The following table holds the shear modulus, transverse speed of sound and mean nearest-neighbour distance of 10 crystals that contain silver. Each value was obtained from a PET-OMat-S calculation in UPET.

```
crystal             shear modulus (GPa)  transverse speed of sound (km/s)  mean nearest-neighbour distance (Å)
GaAgHg2Se3S (Cm)                   16.0                             1.574                               2.4815
Al2CuAg2 (R3m)                     34.8                             2.239                               2.6670
Al2NiCu2Ag3 (Amm2)                 27.8                             1.864                               2.6265
In6CoCu2Ag3 (P2/m)                 20.8                             1.621                               2.7313
Ag2As2PBr (Pmn2_1)                  8.1                             1.259                               2.4847
CoCuAgSn (Pmm2)                    32.4                             1.855                               2.6568
Ag12Sn3Sb (Pmm2)                   16.5                             1.323                               2.9785
InAgSe2 (Pmn2_1)                   12.2                             1.508                               2.6014
YInAg (I4mm)                       22.2                             1.746                               3.0460
Na2In3AgS6 (C2/m)                  22.4                             2.226                               2.7013
```

Among these crystals, Al2CuAg2 reaches the highest shear modulus. The crystal with the lowest shear modulus is Ag2As2PBr. The transverse speed of sound and the shear modulus mostly rise together in this table.

Compare Na2In3AgS6 with CoCuAgSn. The transverse speed of sound is 2.226 km/s for Na2In3AgS6 and 1.855 km/s for CoCuAgSn. The shear modulus, however, is 22.4 GPa for Na2In3AgS6 and 32.4 GPa for CoCuAgSn, so it is lower for Na2In3AgS6. Al2CuAg2 and Na2In3AgS6 have nearly the same transverse speed of sound, 2.239 km/s and 2.226 km/s. Their shear moduli differ clearly, at 34.8 GPa and 22.4 GPa.